# Table of minimum direct gap, formation energy and density for crystals that contain zirconium

Calculations with PBEsol in VASP were carried out for 12 crystals that contain zirconium, and the resulting minimum direct gap, formation energy and density are tabulated below.

| crystal | structure | minimum direct gap (eV) | formation energy (eV/atom) | density (g/cm³) |
|---|---|---|---|---|
| ZrHf3S8 | P2/m | 0.303 | −1.49 | 5.7 |
| CaZr2PbS6 | Pmm2 | 0.779 | −1.32 | 4.1 |
| ZrSnSe4 | I-4 | 1.064 | −0.58 | 4.8 |
| KNaZrN2 | P-4m2 | 1.744 | −0.48 | 3.1 |
| Zr2TiO6 | Immm | 1.815 | −3.29 | 5.9 |
| Na2ZrMoO6 | R3 | 2.037 | −2.48 | 4.5 |
| ZrHf2GeO8 | R3m | 2.304 | −2.95 | 8.7 |
| Y2ZrPbO6 | I-42m | 2.308 | −2.80 | 6.7 |
| PbZrO3 | Amm2 | 2.826 | −2.57 | 7.9 |
| SrZrHfPbO6 | F-43m | 3.126 | −3.00 | 7.8 |
| La2ZrTiO7 | Cmc2_1 | 3.143 | −3.50 | 5.9 |
| ZrHfO4 | Pmmn | 4.183 | −3.59 | 8.4 |

The highest density in the table is found for ZrHf2GeO8 (8.7 g/cm³), the lowest for KNaZrN2 (3.1 g/cm³). The formation energy mostly decreases as the density increases. An exception is PbZrO3: its density is higher than that of Zr2TiO6 (7.9 g/cm³ against 5.9 g/cm³), yet its formation energy is higher (−2.57 eV/atom against −3.29 eV/atom). The mean density is 7.0 g/cm³ for the 8 crystals that contain oxygen and 4.4 g/cm³ for all others in the table.